The table below gives the density and effective hole mass for 7 crystals with the rock-salt structure. All values were obtained from rev-vdW-DF2 calculations carried out in CP2K 2026.2.

| crystal | density (g/cm³) | hole mass (mₑ) |
|---|---|---|
| CaO | 3.33 | 0.833 |
| MgO | 3.46 | 0.854 |
| RbI | 3.56 | 0.975 |
| CaSe | 3.82 | 0.382 |
| LiI | 4.10 | 0.819 |
| SrSe | 4.47 | 0.401 |
| PbTe | 7.73 | 0.102 |

- The effective hole mass and the density are inversely correlated: where the effective hole mass is larger, the density is usually lower.
- For RbI and CaO the trend is reversed: RbI has the larger effective hole mass of the two (0.975 mₑ against 0.833 mₑ), while its density is higher (3.56 g/cm³ against 3.33 g/cm³).
- The effective hole mass ranges from 0.102 mₑ for PbTe to 0.975 mₑ for RbI.